## Crystals that contain cadmium compared by Young's modulus and bulk modulus

We calculate the Young's modulus and bulk modulus of 15 crystals that contain cadmium with MACE-MPA-0, using MACE, and collect the results in the table below.

```
crystal        structure  Young's modulus (GPa)  bulk modulus (GPa)
Li2CdSiTe4           I-4                  27.04                  24
CdCoTe2            P-4m2                  34.72                  36
Eu3LuCd2Hg2        P-4m2                  51.78                  38
MgZnCd2Te2Se2         P1                  41.67                  40
CdGeAs2            I-42d                  51.39                  54
Zn2CdHgS4          P-42m                  60.61                  59
EuZnCdP2            P3m1                  78.68                  62
Mg2CdP2            P-4m2                  74.89                  62
Mg2ZnCd2CuO6          Cm                  78.12                 103
MgZn6CdO8           Imm2                  77.58                 105
Ti3CdNi3Si2         Amm2                  98.23                 133
TiCdN2             I-42d                 127.05                 141
MgZn2CdO4         I4/mmm                 160.04                 150
Mn3Cd2O5          I4/mmm                 143.21                 153
Be3CdO4            I-42m                 200.89                 164
```

- With 200.89 GPa, Be3CdO4 tops the table in Young's modulus, and Li2CdSiTe4 comes last with 27.04 GPa.
- A higher bulk modulus largely goes together with a higher Young's modulus, though not for every pair of crystals.
- MgZn6CdO8 departs from this trend: its bulk modulus is higher than that of EuZnCdP2 (105 GPa against 62 GPa), yet its Young's modulus is lower (77.58 GPa against 78.68 GPa).
- Crystals that contain oxygen, 5 in number, reach a mean Young's modulus of 131.97 GPa, while the others reach 64.61 GPa.